**Films that contain oxygen: surface energy, mean nearest-neighbour distance and minimum direct gap**

Recorded below are the surface energy, mean nearest-neighbour distance and minimum direct gap of 6 films that contain oxygen. Every value was calculated with vdW-DF-C09 using SIESTA 5.4.2.

| crystal | crystal structure | film | surface energy (J/m²) | mean nearest-neighbour distance (Å) | minimum direct gap (eV) |
|---|---|---|---|---|---|
| NaClO3(001) | P2_1/m | 18.7 Å | 0.35 | 1.722 | 4.612 |
| LaTaO4(010) | P2/c | 17.0 Å | 0.94 | 1.995 | 3.847 |
| MgZnO2(110) | P4/mmm | 4.3 Å | 1.23 | 2.117 | 2.711 |
| LaYO3(010) | P2_1/m | 3.7 Å | 1.30 | 2.189 | 3.919 |
| Lu2O3(10-11) | P-3m1 | 8.1 Å | 1.34 | 2.196 | 3.531 |
| LaCuSeO(100) | P4/nmm | 6.0 Å | 1.14 | 2.355 | 1.280 |

On the whole, the mean nearest-neighbour distance is smaller where the minimum direct gap is larger. An exception is LaYO3(010): its minimum direct gap is larger than that of LaTaO4(010) (3.919 eV against 3.847 eV), yet its mean nearest-neighbour distance is larger (2.189 Å against 1.995 Å).